Computed band gap and effective hole mass of crystals that contain lithium

Below are the band gap and effective hole mass of 9 crystals that contain lithium. These were computed, not measured. We used PBEsol as run in CP2K. A prior relaxation with r2SCAN supplied the crystal structures. No calculation was needed for the mean atomic mass. The formula fixed it. PBEsol tends to give band gaps that are smaller than measured.

| crystal | structure | band gap (eV) | mean atomic mass (u) | hole mass (mₑ) |
|---|---|---|---|---|
| LiAuBr2 | R-3m | 0.58 | 91 | 0.704 |
| LiRePb2O6 | Fm-3m | 1.20 | 70 | 0.424 |
| LiWBiO6 | Imma | 1.44 | 55 | 3.249 |
| Li2TaNbO6 | R3 | 3.63 | 38 | 1.942 |
| Li2SbAsO6 | R3 | 3.21 | 31 | 2.914 |
| Li3BrO | Pm-3m | 4.26 | 23 | 1.022 |
| Li7TaO6 | R3 | 4.55 | 23 | 1.199 |
| Li2MgC2O6 | R-3 | 4.45 | 14 | 3.722 |
| Li7VO6 | R3 | 1.86 | 14 | 1.043 |

Of all the crystals, Li7TaO6 reached the largest band gap: 4.55 eV. LiAuBr2 had the smallest band gap: 0.58 eV. A higher mean atomic mass generally went with a smaller band gap. This was a tendency, not a strict rule. The tendency failed for Li2TaNbO6 and Li7VO6. Li2TaNbO6 had a higher mean atomic mass (38 u against 14 u). But its band gap of 3.63 eV was larger than the 1.86 eV of Li7VO6.